**Table of distance to the site's neighbours and change in volume per atom for point defects in crystals that contain tellurium**

This table covers 12 point defects in crystals that contain tellurium. Their distance to the site's neighbours and change in volume per atom were calculated with MACE-MPA-0 using MACE.

| crystal | crystal structure | defect | mean distance to neighbours (Å) | change in volume (%) |
|---|---|---|---|---|
| GeTe | R3m | Cd-doped, cell of 32 atoms | 3.1045 | 0.3 |
| TlCu2Te2 | I4/mmm | Ag-doped, cell of 25 atoms | 2.8715 | 1.5 |
| Pb4TeSe2S | Pmmm | As-doped, cell of 32 atoms | 3.0144 | -0.1 |
| Zr5Te4 | I4/m | Se-doped, cell of 27 atoms | 2.8388 | -0.9 |
| Mg6Te5Se | P3m1 | 5% Bi | 2.7946 | 0.8 |
| ZnTe | zinc blende | Pt-doped, cell of 32 atoms | 2.6565 | -0.1 |
| BeTe | zinc blende | Bi-doped, cell of 32 atoms | 2.5073 | 0.2 |
| Sn3Te2Se | P-3m1 | As-doped, cell of 24 atoms | 2.9625 | -1.1 |
| CdTe | zinc blende | Sn-doped, cell of 32 atoms | 2.7961 | 0.2 |
| InTe | rock salt | Ge-doped, cell of 32 atoms | 3.0862 | -0.8 |
| Pt3Te4Se2 | Cm | 12.5% Bi | 2.7861 | 0.7 |
| In2CdTe4 | I-4 | Ga-doped, cell of 35 atoms | 2.6975 | -1.4 |

Between Bi-doped BeTe, at 2.5073 Å, and Cd-doped GeTe, at 3.1045 Å, lie all other distances to the site's neighbours of the table. In this set, the change in volume per atom does not follow the distance to the site's neighbours in any recognizable way.